**Point defects in crystals that contain silicon: maximum shift of a host atom and defect formation energy**

Using GPAW at the PBEsol level, we obtain the maximum shift of a host atom and defect formation energy for 7 point defects in crystals that contain silicon. The table below summarizes them.

```
crystal    crystal structure                                             defect  max. shift of a host atom (Å)  defect formation energy (eV)
TiSi2GeO8               Immm                       Si vacancy, cell of 35 atoms                           0.35                        13.935
SiC                   P6_3mc                   C interstitial, cell of 33 atoms                           0.93                         7.206
Si5Ge3                    Pm                  Xe interstitial, cell of 33 atoms                           1.64                         6.107
ZrSiC2                   R3m                 C-on-Si antisite, cell of 28 atoms                           0.27                         4.977
Mg2Si           antifluorite                       Si vacancy, cell of 23 atoms                           0.03                         1.490
SiGe                      Pm  Ge-on-Si antisite (site 4 of 4), cell of 32 atoms                           0.04                        -0.043
Si7Ge                     R3  Ge-on-Si antisite (site 2 of 3), cell of 32 atoms                           0.07                        -0.988
```

As a rule, though not without exception, the crystals with the larger maximum shift of a host atom also show the higher defect formation energy. Compare the Xe interstitial in Si5Ge3 with the Si vacancy in TiSi2GeO8. The maximum shift of a host atom of the Xe interstitial in Si5Ge3 is larger (1.64 Å against 0.35 Å), while its defect formation energy is lower (6.107 eV against 13.935 eV).

Throughout, the defects are neutral, and the pure elements serve as the reference for the atoms that are exchanged.